The table lists the band gaps of 8 crystals with the wurtzite structure, calculated with PW91 in FLEUR MaX-R8.1. The structures come from a prior relaxation with PBEsol. Unlike the other columns, the mean atomic mass follows directly from the formula. As is usual for PW91, the calculated band gaps are likely smaller than the measured ones.

```
crystal  band gap (eV)  mean atomic mass (u)
AlSb              1.01                 74.37
InP               0.68                 72.90
AlAs              1.72                 50.95
AlP               1.95                 28.98
LiCl              6.06                 21.20
AlN               4.21                 20.49
SiC               2.31                 20.05
BN                5.23                 12.41
```

InP shows the smallest band gap, 0.68 eV, and LiCl the largest, 6.06 eV. In most pairs of crystals, the one with the higher mean atomic mass has the smaller band gap. LiCl and SiC go against this tendency: LiCl has the higher mean atomic mass (21.20 u against 20.05 u), yet its band gap is larger (6.06 eV against 2.31 eV). Along AlN 4.21 eV, AlP 1.95 eV, AlAs 1.72 eV, AlSb 1.01 eV, one element descends its group and the band gap falls step by step.